We report the mean nearest-neighbour distance, band gap and bulk modulus of 6 crystals that contain silicon, calculated at the PBE level with Quantum ESPRESSO. Mean atomic masses are taken from the chemical formulas rather than from the calculations.

| crystal | mean atomic mass (u) | mean nearest-neighbour distance (Å) | band gap (eV) | bulk modulus (GPa) |
|---|---|---|---|---|
| Si7Pb (I-42m) | 50.47 | 2.4037 | 0.0 | 74.52 |
| HfSiSe (P4/nmm) | 95.18 | 2.6976 | 0.0 | 109.34 |
| Si5Sn (I-4m2) | 43.19 | 2.4230 | 0.3 | 75.77 |
| VCoSi (half-Heusler) | 45.99 | 2.3459 | 0.6 | 191.95 |
| TiNiSi (half-Heusler) | 44.88 | 2.4146 | 0.8 | 157.46 |
| SiGeO4 (I-4) | 27.45 | 1.6547 | 4.7 | 28.45 |

As a general tendency, the mean atomic mass is lower in crystals whose band gap is larger. For VCoSi and Si5Sn the pattern is reversed: VCoSi leads in band gap (0.6 eV against 0.3 eV), yet its mean atomic mass is higher (45.99 u against 43.19 u).